## On the band gap, density and volume per atom of crystals of space group P4mm

Calculations with PBE+rVV10L in VASP 6.6.1 provide the band gap, density and volume per atom of 15 crystals of space group P4mm, which are set out in the table below. It should be kept in mind that the mean atomic mass is determined by the formula and is not an outcome of the calculations.

\begin{tabular}{lrrrr}
\hline
crystal & band gap (eV) & mean atomic mass (u) & density (g/cm³) & volume per atom (Å³) \\
\hline
HfPbO3 & 2.25 & 87 & 10.0 & 14.3 \\
ZnCrTlFe & 0.00 & 94 & 10.0 & 15.8 \\
CoBiO3 & 0.00 & 63 & 9.1 & 11.5 \\
ZnCrInFe & 0.00 & 72 & 7.9 & 15.1 \\
ZnCrGaFe & 0.00 & 61 & 7.6 & 13.3 \\
In2SbAs & 0.00 & 107 & 6.8 & 26.2 \\
Cd2TeSe & 0.00 & 108 & 6.5 & 27.6 \\
ZrPbBr2O2 & 1.84 & 82 & 6.5 & 20.9 \\
Sr2HfTiO6 & 1.77 & 50 & 6.3 & 13.2 \\
ZnCrAlFe & 0.00 & 50 & 6.3 & 13.2 \\
Sr2TiPbO6 & 0.58 & 53 & 5.9 & 14.7 \\
CoAsO3 & 0.00 & 36 & 5.7 & 10.6 \\
ZrCdBr2O2 & 1.37 & 66 & 5.6 & 19.6 \\
Sr2ZrTiO6 & 1.87 & 41 & 5.1 & 13.4 \\
SrTiO3 & 1.81 & 37 & 5.0 & 12.2 \\
\hline
\end{tabular}

In most cases, a crystal whose density is higher than that of another also has the higher mean atomic mass of the two, though some pairs depart from this pattern. CoBiO3 runs against this tendency: its density of 9.1 g/cm³ is higher than that of Cd2TeSe (6.5 g/cm³), yet its mean atomic mass, 63 u, is lower than the 108 u found for Cd2TeSe. Since density is the mean atomic mass divided by the volume per atom, the larger room taken by each atom in Cd2TeSe, 27.6 Å³ against 11.5 Å³ for CoBiO3, makes it the less dense of the two despite its heavier atoms. The series ZnCrAlFe 6.3 g/cm³, ZnCrGaFe 7.6 g/cm³, ZnCrInFe 7.9 g/cm³, ZnCrTlFe 10.0 g/cm³ replaces one element by its heavier counterparts in the same group, and with each replacement the density increases. CoAsO3 and ZrCdBr2O2 share almost the same density (5.7 g/cm³ as against 5.6 g/cm³), and yet the mean atomic mass of CoAsO3, 36 u, stands clearly apart from the 66 u of ZrCdBr2O2.